Listed below are 15 point defects in crystals that contain selenium. For each, the defect formation energy and gap between filled and empty levels were obtained by calculation with PBE+D3(BJ) in VASP 6.6.1.

| crystal | crystal structure | defect | defect formation energy (eV) | gap between filled and empty levels (eV) |
|---|---|---|---|---|
| W5Se4S6 | Cm | Se-on-S antisite (site 4 of 6), cell of 30 atoms | 0.62 | 0.875 |
| Ga4TeSeS2 | P3m1 | Te-on-S antisite (site 1 of 2), cell of 32 atoms | 0.82 | 0.514 |
| InSe | P6_3/mmc | Se vacancy, cell of 31 atoms | 1.37 | 0.385 |
| SiSnSe2S2 | Pm | S vacancy (next to 2 Si and 1 Sn), cell of 23 atoms | 1.51 | 0.382 |
| Ga2TeSe | P-6m2 | Te vacancy, cell of 31 atoms | 2.19 | 0.156 |
| Sb6Te5Se4 | Cm | Se-on-Te antisite (site 5 of 5), cell of 30 atoms | -0.42 | 0.119 |
| ZnSnTeSe | R3m | Se vacancy, cell of 27 atoms | 2.12 | 0.113 |
| PtSn3Se8 | P2/m | Pt interstitial, cell of 25 atoms | 0.90 | 0.101 |
| Bi3Sb3Te8Se | Cm | Se-on-Te antisite (site 1 of 8), cell of 30 atoms | -0.17 | 0.075 |
| TiSnSe3S | P3m1 | Se-on-S antisite, cell of 24 atoms | 0.35 | 0.035 |
| GaSe | R3m | Ga-on-Se antisite (site 1 of 2), +2% biaxial strain in the (0001) plane, cell of 28 atoms | 3.92 | 0.000 |
| Mo2Se3S | P-3m1 | S vacancy, cell of 35 atoms | 3.49 | 0.000 |
| BiSb3Te5Se | R3m | Sb-on-Te antisite (site 2 of 5), cell of 30 atoms | 0.65 | 0.000 |
| Sb2Se3 | Pnma | Se-on-Sb antisite (6-fold site), cell of 40 atoms | 0.79 | 0.000 |
| Sb2TeSe2 | R-3m | Te-on-Sb antisite, +1% biaxial strain in the (0001) plane, cell of 35 atoms | 1.07 | 0.000 |

Within this table, the gap between filled and empty levels and the defect formation energy show no clear relation. A mean defect formation energy of 0.38 eV is found for the 5 crystals that contain antimony, and one of 1.73 eV for the rest. Of all crystals listed, the Ga-on-Se antisite in GaSe has the highest defect formation energy (3.92 eV) and the Se-on-Te antisite in Sb6Te5Se4 the lowest (-0.42 eV). The energies listed are those of neutral defects, referred to the pure elements for the atoms added or removed.